For 16 crystals that contain iron, we report the degree of spin polarisation near the Fermi level and maximum atomic spin moment as obtained from calculations with PBEsol, run in GPAW 26.7.0. The calculations start from crystal structures that had previously been relaxed with PBE. The mean atomic mass is included for reference and comes from the formula, not from the calculations.

```
crystal             mean atomic mass (u)  degree of spin polarisation (%)  max. spin moment of an atom (μB)
FeCo7 (Cmm2)                       58.55                             62.3                               2.5
FeB (Pnma)                         33.33                             73.9                               1.2
MnFe4Pd3Pt2 (Pm)                   98.77                             51.1                               3.5
FeAuIr6 (P4/mmm)                  175.77                             30.4                               2.5
Fe4Co3Ni (Cmmm)                    57.36                             69.3                               2.7
FeCo (WC type)                     57.39                             57.6                               2.4
Fe3Rh3AsP2 (Pm)                    68.13                             77.7                               2.4
YFeAsS (P4/nmm)                    62.93                             54.9                               1.8
HfNbFe4 (F-43m)                    82.46                             29.2                               1.6
MnFe6Pt (Cmmm)                     73.14                             17.7                               2.5
Fe3NiPdPt (Pmm2)                   87.95                             47.2                               2.9
Cr3Fe3Bi2 (P-6m2)                  92.69                             22.8                               2.3
Mn3Fe5Pt2 (R-3m)                   83.42                              3.1                               2.7
Fe2Co2NiPd3 (P2/m)                 75.94                             68.9                               2.9
Fe5Pd (P-3m1)                      64.27                             57.5                               2.8
MnFe4Ni3Pt2 (Pm)                   84.46                             38.7                               3.2
```

Among the crystals listed, the highest degree of spin polarisation near the Fermi level belongs to Fe3Rh3AsP2 (77.7 %) and the lowest degree of spin polarisation near the Fermi level to Mn3Fe5Pt2 (3.1 %). Across the table, crystals with a higher mean atomic mass tend to have a lower degree of spin polarisation near the Fermi level, although the trend is not strict.

An example that runs the other way is MnFe4Pd3Pt2, whose mean atomic mass of 98.77 u is higher than the 73.14 u of MnFe6Pt, while its degree of spin polarisation near the Fermi level, 51.1 %, is higher than the 17.7 % found for MnFe6Pt. The crystals FeAuIr6 and Mn3Fe5Pt2 likewise depart from the tendency. Although FeAuIr6 has the higher mean atomic mass of the two, 175.77 u against 83.42 u for Mn3Fe5Pt2, it shows the higher degree of spin polarisation near the Fermi level, 30.4 % against 3.1 %. Mn3Fe5Pt2 and MnFe4Ni3Pt2 have nearly the same mean atomic mass, 83.42 u and 84.46 u, but clearly different degrees of spin polarisation near the Fermi level, 3.1 % and 38.7 %.